Crystals of four elements: calculated formation energy, maximum zone-centre phonon frequency without LO shift and minimum optical phonon frequency

For 10 crystals of four elements, the table lists the formation energy, maximum zone-centre phonon frequency without LO shift and minimum optical phonon frequency as computed with LDA. I ran all calculations in CP2K.

```
crystal	formation energy (eV/atom)	max. phonon at Γ, no LO shift (cm⁻¹)	min. optical phonon at Γ (cm⁻¹)
InBAsP (Pmm2)	0.122	612.26	83.2
AlSbTe2Se (R3m)	-0.338	294.01	47.3
Bi4Te4SeS (P2/m)	-0.278	180.80	41.1
SnAs2Te2Se2 (R3m)	-0.144	202.58	39.9
In3BiAsP (Imm2)	-0.093	287.99	31.4
Bi2Sb2Te3S3 (R3m)	-0.275	239.76	21.3
KBi4IO6 (P6/mmm)	-1.087	658.32	-81.8
Ca2Si2Te3S3 (C2/m)	-0.854	479.88	-96.5
Cs2GeSnCl6 (P4/mmm)	-1.574	249.60	-113.0
AlGaIn2Se6 (P-6m2)	-0.470	359.16	-124.8
```

In terms of minimum optical phonon frequency, InBAsP (83.2 cm⁻¹) and AlGaIn2Se6 (−124.8 cm⁻¹) mark the two ends of the set. A higher formation energy mostly goes along with a higher minimum optical phonon frequency in this set. An exception: In3BiAsP has a higher formation energy than AlSbTe2Se (−0.093 eV/atom against −0.338 eV/atom), yet its minimum optical phonon frequency of 31.4 cm⁻¹ is lower than the 47.3 cm⁻¹ of AlSbTe2Se. Likewise, the formation energy of AlGaIn2Se6 (−0.470 eV/atom) is higher than that of KBi4IO6 (−1.087 eV/atom), while the minimum optical phonon frequency of AlGaIn2Se6 (−124.8 cm⁻¹) is lower than that of KBi4IO6 (−81.8 cm⁻¹). Averaged over the 3 crystals that contain arsenic, the minimum optical phonon frequency is 51.5 cm⁻¹. The remaining crystals average −43.8 cm⁻¹.

Where a phonon frequency in this table is negative, it represents an imaginary mode. I take this as evidence that the structure is not stable in this form.